The unnamed code was used to compute the minimum direct gap and mean nearest-neighbour distance of 7 crystals of two elements with HSE06. The table collects the results.

```
crystal           minimum direct gap (eV)  mean nearest-neighbour distance (Å)
BN (zinc blende)                     10.6                                1.557
Mg3N2 (P6_3/mmc)                      2.5                                2.064
SiS2 (C222_1)                         3.8                                2.130
ZnP2 (Pna2_1)                         2.6                                2.238
CdP2 (Pna2_1)                         2.4                                2.301
GeTe (R3m)                            1.0                                2.814
SnTe (R3m)                            0.5                                3.057
```

The minimum direct gap ranges from 0.5 eV for SnTe up to 10.6 eV for BN. Crystals with a larger mean nearest-neighbour distance mostly have a smaller minimum direct gap. The rule is not strict, though. The tendency does not hold for SiS2 and Mg3N2. With 2.130 Å against 2.064 Å, SiS2 has the larger mean nearest-neighbour distance, but with 3.8 eV against 2.5 eV, its minimum direct gap is larger.